The 9 crystals of the NiAs type in the following table are characterised by their mean nearest-neighbour distance, lattice parameter c and elastic constant C13, each value being the result of a calculation with PET-OMAD-S in UPET.

<table>
<tr><th>crystal</th><th>mean nearest-neighbour distance (Å)</th><th>c (Å)</th><th>C13 (GPa)</th></tr>
<tr><td>NbP</td><td>2.5247</td><td>6.6759</td><td>149.33</td></tr>
<tr><td>TiS</td><td>2.4475</td><td>6.4067</td><td>104.27</td></tr>
<tr><td>CdO</td><td>2.3660</td><td>5.7265</td><td>94.03</td></tr>
<tr><td>PdSb</td><td>2.7406</td><td>5.5812</td><td>90.37</td></tr>
<tr><td>ScTe</td><td>2.9077</td><td>6.9466</td><td>67.31</td></tr>
<tr><td>CdS</td><td>2.7162</td><td>6.3689</td><td>57.36</td></tr>
<tr><td>CdSe</td><td>2.8296</td><td>6.5578</td><td>54.73</td></tr>
<tr><td>AlSb</td><td>2.8489</td><td>6.3181</td><td>46.13</td></tr>
<tr><td>CdTe</td><td>3.0149</td><td>6.9433</td><td>44.40</td></tr>
</table>

A tendency can be seen between the two properties, in that a higher elastic constant C13 usually comes with a smaller mean nearest-neighbour distance. The tendency does not hold everywhere. Compared with CdO, NbP has the higher elastic constant C13 (149.33 GPa against 94.03 GPa) but a mean nearest-neighbour distance that is larger, 2.5247 Å against 2.3660 Å. The mean nearest-neighbour distances range from 2.3660 Å for CdO up to 3.0149 Å for CdTe.